Band gaps across crystals that contain sulfur, computed values

The values in the table are computed ones: the band gaps of 12 crystals that contain sulfur, from HSE06@PBE runs in GPAW 26.7.0. Before these calculations, the structures had already been relaxed with PBE+D3(BJ). We list the mean atomic mass as well, but it is fixed by the formula and not computed in these runs.

```
crystal           band gap (eV)  mean atomic mass (u)
Bi4Te3S3 (Cm)               0.7                131.49
SbAsTe2S (R3m)              0.4                 96.79
HfSeS (Cm)                  1.3                 96.51
BaBiS2F (P4/nmm)            1.3                 85.89
GaTlS2 (P3m1)               1.0                 84.56
ZrHfSe2S2 (Cm)              1.3                 81.96
Sb2S3 (Pnma)                1.7                 67.94
CaBiS2F (P4/nmm)            1.2                 66.44
Ga8Se5S3 (Pm)               1.9                 65.55
ZrS2 (CdI2 type)            1.6                 51.78
AlPS4 (P-42c)               3.5                 31.03
Be3CS (P3m1)                2.3                 14.22
```

A smaller band gap is usually found in the crystals with a higher mean atomic mass, although not in every case. Compare HfSeS with GaTlS2. Although HfSeS has a higher mean atomic mass (96.51 u versus 84.56 u), its band gap is larger (1.3 eV versus 1.0 eV). Among these crystals, SbAsTe2S has the smallest band gap, 0.4 eV, while AlPS4 has the largest band gap, 3.5 eV.